Results for crystals that contain tin: Poisson's ratio, volume per atom, Young's modulus and density

The table below gives the Poisson's ratio, volume per atom, Young's modulus and density of 12 crystals that contain tin, all calculated with PET-MAD-S 1.6 in UPET.

```json
[
  {"crystal": "Ca4SnBi (P4mm)", "Poisson's ratio": 0.22, "volume per atom (Å³)": 33.23, "Young's modulus (GPa)": 51, "density (g/cm³)": 4.06},
  {"crystal": "Ge4Sn3Te6Se (Cm)", "Poisson's ratio": 0.22, "volume per atom (Å³)": 29.55, "Young's modulus (GPa)": 46, "density (g/cm³)": 5.99},
  {"crystal": "SnPb6Se7 (R-3m)", "Poisson's ratio": 0.30, "volume per atom (Å³)": 29.32, "Young's modulus (GPa)": 58, "density (g/cm³)": 7.75},
  {"crystal": "Ca3SnSe4 (Pm-3m)", "Poisson's ratio": 0.25, "volume per atom (Å³)": 26.50, "Young's modulus (GPa)": 81, "density (g/cm³)": 4.35},
  {"crystal": "Si5Ge8Sn3 (Pmm2)", "Poisson's ratio": 0.26, "volume per atom (Å³)": 23.98, "Young's modulus (GPa)": 96, "density (g/cm³)": 4.66},
  {"crystal": "Si7GeSn2 (Imm2)", "Poisson's ratio": 0.26, "volume per atom (Å³)": 23.04, "Young's modulus (GPa)": 107, "density (g/cm³)": 3.65},
  {"crystal": "Cd2SnS3 (P2_1/m)", "Poisson's ratio": 0.31, "volume per atom (Å³)": 21.60, "Young's modulus (GPa)": 76, "density (g/cm³)": 5.63},
  {"crystal": "Si11Sn (P3m1)", "Poisson's ratio": 0.25, "volume per atom (Å³)": 21.27, "Young's modulus (GPa)": 124, "density (g/cm³)": 2.78},
  {"crystal": "Si3Ge3Sn2C2 (R3m)", "Poisson's ratio": 0.28, "volume per atom (Å³)": 19.09, "Young's modulus (GPa)": 113, "density (g/cm³)": 4.90},
  {"crystal": "K2SnPbH6 (P4/mmm)", "Poisson's ratio": 0.27, "volume per atom (Å³)": 17.27, "Young's modulus (GPa)": 36, "density (g/cm³)": 3.94},
  {"crystal": "Cd2SnF6 (Cmmm)", "Poisson's ratio": 0.37, "volume per atom (Å³)": 14.01, "Young's modulus (GPa)": 76, "density (g/cm³)": 6.03},
  {"crystal": "SnNF (half-Heusler)", "Poisson's ratio": 0.33, "volume per atom (Å³)": 11.77, "Young's modulus (GPa)": 167, "density (g/cm³)": 7.13}
]
```

The table suggests that the Poisson's ratio tends to be lower in crystals whose volume per atom is larger, at least as a rule. SnPb6Se7 has a larger volume per atom than Si11Sn (29.32 Å³ against 21.27 Å³), but its Poisson's ratio, 0.30, is higher than that of Si11Sn, 0.25. Likewise, Cd2SnS3 has a volume per atom of 21.60 Å³ and K2SnPbH6 one of 17.27 Å³, so the volume per atom of Cd2SnS3 is larger. Even so, the Poisson's ratio of Cd2SnS3 (0.31) is higher than that of K2SnPbH6 (0.27).